**Calculated band gaps of crystals that contain cadmium**

Calculations with PBE+D3 in Quantum ESPRESSO 7.5 were carried out for 9 crystals that contain cadmium. The table gives the resulting band gaps. The crystal structures used in these calculations had previously been relaxed with PBEsol. Unlike the other columns, the mean atomic mass is derived from the formula alone and was not calculated.

| crystal | structure | mean atomic mass (u) | band gap (eV) |
|---|---|---|---|
| Cd2TeSe | P3m1 | 108 | 0.257 |
| MgCdNF | P3m1 | 42 | 0.000 |
| CdHgPBr | Pmm2 | 106 | 0.971 |
| Mg3Cd2Te2Se3 | R3m | 79 | 0.616 |
| CdHgTeS | R3m | 118 | 0.000 |
| CdS | zinc blende | 72 | 1.114 |
| Cd2Hg3Te2Se3 | R3m | 132 | 0.000 |
| CdCuS2 | C2/m | 60 | 0.000 |
| Zn3Cd2Se2S3 | R3m | 68 | 0.850 |

The band gap and the mean atomic mass do not appear to be related in any systematic way here.